Computed density, formation energy and volume per atom for a set of crystals that contain strontium

The table below lists the density, formation energy and volume per atom of 13 crystals that contain strontium, calculated with PBEsol in GPAW. Unlike the other columns, the mean atomic mass requires no calculation, as it is fixed by the formula. These results say nothing about whether every crystal listed can actually be made. Some are known only as calculated structures.

| crystal | density (g/cm³) | formation energy (eV/atom) | mean atomic mass (u) | volume per atom (Å³) |
|---|---|---|---|---|
| Sr2TaAlO6 (Fm-3m) | 6.741 | −3.1466 | 47.9 | 11.80 |
| SrCaTiSnO6 (I-4) | 5.332 | −2.7573 | 39.0 | 12.15 |
| Ba2SrTi3O9 (Cmmm) | 5.816 | −3.1974 | 43.3 | 12.37 |
| Sr2HfSnO6 (P4/mbm) | 7.050 | −2.8738 | 56.8 | 13.39 |
| SrCeO3 (P3m1) | 6.077 | −3.1471 | 55.1 | 15.07 |
| BaSrPb2O6 (P4/mmm) | 7.954 | −1.7230 | 73.5 | 15.35 |
| Ba2SrTeO6 (R-3) | 6.199 | −2.4268 | 58.6 | 15.69 |
| SrTaPbBiO6 (Cm) | 7.854 | −2.0898 | 78.1 | 16.51 |
| BaSrPd4As4 (Cmmm) | 7.848 | −0.7689 | 95.0 | 20.11 |
| SrLiAs (P-6m2) | 3.962 | −0.9391 | 56.5 | 23.68 |
| SrCd2As2 (R-3m) | 5.989 | −0.4322 | 92.5 | 25.63 |
| SrAlSn (P-6m2) | 4.568 | −0.4383 | 77.8 | 28.27 |
| SrLa (CsCl type) | 4.481 | 0.2471 | 113.3 | 41.97 |

There is a broad tendency for a higher formation energy to go with a larger volume per atom. The tendency does not hold for SrCaTiSnO6 and SrCeO3. The formation energy is −2.7573 eV/atom for SrCaTiSnO6 and −3.1471 eV/atom for SrCeO3, while the volume per atom is 12.15 Å³ and 15.07 Å³ respectively, so the volume per atom of SrCaTiSnO6 is smaller.